### Calculated minimum direct gap, mean nearest-neighbour distance and ionisation energy for single layers that contain nitrogen

Below are the minimum direct gap, mean nearest-neighbour distance and ionisation energy of 6 single layers that contain nitrogen. All values were calculated with r2SCAN in the unnamed plane-wave code.

\begin{tabular}{lrrr}
\hline
crystal & minimum direct gap (eV) & mean nearest-neighbour distance (Å) & ionisation energy (eV) \\
\hline
BN & 5.37 & 1.44 & 6.04 \\
Pb2BrN & 1.39 & 2.45 & 5.99 \\
AlN & 4.16 & 1.79 & 5.55 \\
GaN & 2.92 & 1.84 & 5.53 \\
Sn2BrN & 0.90 & 2.37 & 5.40 \\
Ge2BrN & 1.31 & 2.15 & 5.29 \\
\hline
\end{tabular}

Crystals with a higher ionisation energy mostly have a larger minimum direct gap as well. Pb2BrN goes against this tendency: its ionisation energy is higher than that of AlN (5.99 eV against 5.55 eV), yet its minimum direct gap is smaller (1.39 eV against 4.16 eV). Among these crystals, the ionisation energy is highest for BN (6.04 eV) and lowest for Ge2BrN (5.29 eV).